## Table of electronic permittivity and volume per atom for crystals of space group Pm-3m

I used VASP 6.6.1 with PBE to calculate the electronic permittivity and volume per atom for 10 crystals of space group Pm-3m. The table gives the values I obtained. The mean atomic mass in the table is not a result of my calculations. It follows directly from the formula of each crystal.

```
crystal   mean atomic mass (u)  electronic relative permittivity  volume per atom (Å³)
Li8Se3S                     27                             4.237                 17.37
Ca3CdF8                     32                             2.374                 13.95
Na3LiH4                     10                             3.271                 12.75
K8Te3Se                     65                             3.446                 44.56
RbNa3H4                     20                             3.123                 18.33
Ba4TeSe3                   114                             5.427                 38.82
Ba3PbSe4                   117                             7.545                 35.28
Ba4Se3O                    100                             5.193                 33.91
Cs3KCl4                     72                             2.342                 41.93
Li8S3O                      14                             3.787                 13.52
```

There is a rough trend in the table. The crystals with a higher mean atomic mass usually also have a larger volume per atom. An example that breaks the pattern is Ba3PbSe4 compared with K8Te3Se. Its mean atomic mass (117 u) is higher than that of K8Te3Se (65 u), and still its volume per atom (35.28 Å³) is smaller than the 44.56 Å³ of K8Te3Se. Ca3CdF8 and RbNa3H4 also do not follow the pattern. With 32 u, Ca3CdF8 has the higher mean atomic mass of the two (RbNa3H4 has 20 u), but its volume per atom is smaller: 13.95 Å³ for Ca3CdF8 and 18.33 Å³ for RbNa3H4.